### A comparison of Fermi velocity and mean nearest-neighbour distance across crystals that contain tantalum

The table below lists the Fermi velocity and mean nearest-neighbour distance of 7 crystals that contain tantalum, all calculated with revTPSS in VASP.

```
crystal             mean Fermi velocity (×10⁵ m/s)  mean nearest-neighbour distance (Å)
TaRu (P4/mmm)                                  5.0                               2.7315
TaAl2 (fluorite)                               3.8                               2.6861
TaGe (zinc blende)                             4.0                               2.5099
TaAlSiC (R3m)                                  6.5                               2.2406
TaC (rock salt)                                9.9                               2.2269
TiTaCN (R3m)                                   6.8                               2.1598
TaB2 (P6/mmm)                                  8.8                               1.9979
```

Looking at the mean nearest-neighbour distance, the two ends of the range are TaRu at 2.7315 Å and TaB2 at 1.9979 Å. The data suggest that the Fermi velocity tends to decrease as the mean nearest-neighbour distance increases, even if not every crystal follows this. One exception concerns TaRu and TaAl2. The mean nearest-neighbour distance is larger for TaRu (2.7315 Å) than for TaAl2 (2.6861 Å), while the Fermi velocity of TaRu, at 5.0 ×10⁵ m/s, is higher than that of TaAl2, at 3.8 ×10⁵ m/s. Although the mean nearest-neighbour distance of TaAlSiC (2.2406 Å) is very close to that of TaC (2.2269 Å), the Fermi velocity is quite different: 6.5 ×10⁵ m/s against 9.9 ×10⁵ m/s.